The table below gives the substitution energy, maximum gap near the Fermi level and change in volume per atom of 9 carbon-doped crystals, calculated with PBEsol in VASP 6.6.1.

\begin{tabular}{lrrrrr}
\hline
crystal & crystal structure & defect & substitution energy (eV) & max. gap near the Fermi level (eV) & change in volume (\%) \\
\hline
Mg2SiGeN4 & P2\_1 & C-doped, cell of 32 atoms & 4.05 & 2.51 & 1.1 \\
Hf3N4 & I-43d & C-doped, cell of 28 atoms & 3.54 & 0.80 & 0.6 \\
Al4GaP5 & R3m & C-doped, cell of 30 atoms & 2.50 & 1.27 & -3.4 \\
Ge5SnN8 & R-3m & C-doped, cell of 28 atoms & 2.98 & 0.89 & 0.9 \\
Al2Ga3As5 & Cm & C-doped, cell of 30 atoms & 2.15 & 1.06 & -4.3 \\
Si & C2/m & C-doped, cell of 32 atoms & 1.06 & 0.23 & -4.0 \\
Sr2NCl & R-3m & C-doped, +1\% biaxial strain in the (0001) plane, cell of 28 atoms & 4.01 & 0.88 & 0.3 \\
Al2InN3 & P6\_3mc & C-doped, cell of 36 atoms & 3.72 & 0.88 & 0.5 \\
Sn3N4 & P31c & C-doped, cell of 28 atoms & 3.04 & 0.33 & 0.5 \\
\hline
\end{tabular}

There is a general tendency for a higher substitution energy to be accompanied by a larger change in volume per atom. The tendency does not hold for C-doped Sr2NCl and C-doped Ge5SnN8. Here the crystal with the higher substitution energy, C-doped Sr2NCl (4.01 eV against 2.98 eV), has the smaller change in volume per atom (0.3 % against 0.9 %). Averaged over the 6 crystals that contain nitrogen, the substitution energy is 3.56 eV. For the others the mean is 1.90 eV.